## Calculated electron affinity, ionisation energy and band gap for films with (110) faces

Here we look at 7 films with (110) faces. For each one the table gives electron affinity, ionisation energy and band gap, calculated with HSE06 using Quantum ESPRESSO 7.5. These results rest on structures relaxed with PBE, which is another method than the one used here.

```
crystal       crystal structure                     film  electron affinity (eV)  ionisation energy (eV)  band gap (eV)
CsRb2I3(110)                  –  10 Å, Rb at the surface                     1.8                    5.66           3.86
KCl(110)                      –    8 Å, K at the surface                     1.1                    6.39           5.27
SrS(110)              rock salt                   12.8 Å                     1.7                    4.71           3.02
KBH4(110)                 F-43m                    9.4 Å                     1.0                    7.42           6.44
AlP(110)            zinc blende                   15.6 Å                     4.3                    6.25           1.99
ScN(110)              rock salt                    9.6 Å                     2.5                    3.95           1.44
BP(110)             zinc blende                    6.4 Å                     4.9                    6.33           1.47
```

Most crystals with a larger band gap have a smaller electron affinity. This is a tendency, not a strict rule. CsRb2I3(110) and SrS(110) go against this tendency. CsRb2I3(110) has the larger band gap of the two (3.86 eV and 3.02 eV), but its electron affinity of 1.8 eV is larger than that of SrS(110), which is 1.7 eV. For the band gap, the two ends of the range are KBH4(110) and ScN(110). KBH4(110) sits at the top with 6.44 eV, and ScN(110) sits at the bottom with 1.44 eV.